### Data for films with (001) faces: electron affinity, surface energy, mean nearest-neighbour distance and ionisation energy

The following table contains calculated values of the electron affinity, surface energy, mean nearest-neighbour distance and ionisation energy for 12 films with (001) faces. The calculations were carried out in GPAW 26.7.0 with LDA.

| crystal | crystal structure | film | electron affinity (eV) | surface energy (J/m²) | mean nearest-neighbour distance (Å) | ionisation energy (eV) |
|---|---|---|---|---|---|---|
| LiBr(001) | rock salt | 16.2 Å | 1.8 | 0.2 | 2.61 | 6.69 |
| RbF(001) | rock salt | 8.2 Å | 1.0 | 0.2 | 2.71 | 6.10 |
| CuAgF4(001) | P2_1/c | 5.3 Å | 6.9 | 0.3 | 1.87 | 6.88 |
| NaF(001) | rock salt | 6.8 Å | 1.3 | 0.4 | 2.25 | 7.16 |
| LiBeAs(001) | P4/nmm | 18.2 Å | 2.3 | 0.4 | 2.41 | 3.37 |
| CdS(001) | rock salt | 10.8 Å | 5.2 | 0.5 | 2.62 | 5.32 |
| PdPtSe2S2(001) | P2_1/c | 5.6 Å | 4.5 | 0.5 | 2.25 | 5.36 |
| SrS(001) | rock salt | 17.7 Å | 2.6 | 0.5 | 2.94 | 4.75 |
| BaCO3(001) | Pnma | 4.4 Å | 1.1 | 0.6 | 1.55 | 4.81 |
| CaO(001) | rock salt | 14.2 Å | 1.3 | 0.9 | 2.33 | 4.39 |
| YN(001) | rock salt | 9.6 Å | 3.3 | 1.2 | 2.30 | 3.44 |
| HfWO4(001) | P2_1/c | 7.7 Å | 4.2 | 1.5 | 1.91 | 4.37 |

The lowest ionisation energy is obtained for LiBeAs(001), with 3.37 eV, and the highest for NaF(001), with 7.16 eV. Crystals with a higher ionisation energy mostly have a lower surface energy. BaCO3(001) and LiBeAs(001) run against this tendency. Although BaCO3(001) has the higher ionisation energy (4.81 eV, compared with 3.37 eV for LiBeAs(001)), its surface energy of 0.6 J/m² is higher than the 0.4 J/m² of LiBeAs(001). The mean ionisation energy is 6.71 eV among the 3 crystals that contain fluorine and 4.72 eV among those that do not. The ionisation energy is nearly the same for CaO(001) and HfWO4(001), at 4.39 eV and 4.37 eV. Their surface energy, however, is 0.9 J/m² and 1.5 J/m².